### The density of states near the Fermi level, work function and mean nearest-neighbour distance of films that contain hafnium

Listed are 11 films that contain hafnium with their density of states near the Fermi level, work function and mean nearest-neighbour distance, each calculated with PBEsol in VASP.

```
crystal           crystal structure                     film  DOS within 0.2 eV of the Fermi level (states/eV per atom)  work function (eV)  mean nearest-neighbour distance (Å)
ZrHfZn(110)                    I4mm                    4.5 Å                                                      1.534               4.240                                2.820
Hf3Be2Sn5(11-20)                  –   8 Å, Be at the surface                                                      0.722               4.150                                2.796
Hf3Rh2Sn5(11-20)                  –   8 Å, Rh at the surface                                                      0.587               4.306                                2.765
HfTaSi(010)                    Pnma                    5.4 Å                                                      0.909               3.847                                2.624
Hf3S4(001)                     C2/m                   11.2 Å                                                      0.463               3.717                                2.515
Hf3Be2Ru5(110)                    –  11 Å, Be at the surface                                                      0.501               4.499                                2.505
Hf2PtSi3(001)                     –   8 Å, Pt at the surface                                                      0.695               4.887                                2.496
ZrHf2CN2(010)                  Imm2                    4.5 Å                                                      0.391               2.550                                2.191
HfN(001)                  rock salt                    9.1 Å                                                      0.447               2.262                                2.172
Hf2TiC2O(110)                I4/mmm                    4.5 Å                                                      0.420               2.810                                2.145
HfWN2(11-20)                  P-6m2                    8.8 Å                                                      0.456               4.269                                2.112
```

In the table, the highest density of states near the Fermi level belongs to ZrHfZn(110) (1.534 states/eV per atom) and the lowest density of states near the Fermi level to ZrHf2CN2(010) (0.391 states/eV per atom). A larger mean nearest-neighbour distance mostly goes with a higher density of states near the Fermi level. A counterexample is ZrHf2CN2(010), whose mean nearest-neighbour distance of 2.191 Å is larger than the 2.112 Å of HfWN2(11-20), while its density of states near the Fermi level, 0.391 states/eV per atom, is lower than the 0.456 states/eV per atom found for HfWN2(11-20). The 3 crystals that contain nitrogen have a mean density of states near the Fermi level of 0.431 states/eV per atom, the others one of 0.729 states/eV per atom. ZrHfZn(110) and Hf3Be2Sn5(11-20) have nearly the same mean nearest-neighbour distance, 2.820 Å and 2.796 Å, but clearly different values of density of states near the Fermi level, 1.534 states/eV per atom and 0.722 states/eV per atom.